Table below has 6 crystals that contain oxygen. Columns: maximum atomic spin moment and band gap. All values calculated with HSE12s in the unnamed code. Structures were relaxed beforehand with a different method, r2SCAN.

```
crystal	structure	max. spin moment of an atom (μB)	band gap (eV)
Ti5V3O16	P1	0.84	3.1
TiVO4	P2_12_12_1	0.84	3.0
TiV7O16	P1	0.87	2.8
VO2	Pbca	0.86	2.6
CrAg2O2	P-3m1	2.59	0.0
Ba2FePbO6	Fm-3m	3.92	0.0
```

Most crystals here follow one pattern. The larger the maximum atomic spin moment, the smaller the band gap. A few break it. TiV7O16 and VO2 go against this. Maximum atomic spin moment: 0.87 μB for TiV7O16, 0.86 μB for VO2. Band gap: 2.8 eV for TiV7O16, 2.6 eV for VO2. So TiV7O16 has the larger maximum atomic spin moment but the larger band gap. Of these crystals, 3 contain titanium. Their maximum atomic spin moments average 0.85 μB, against 2.46 μB for the others.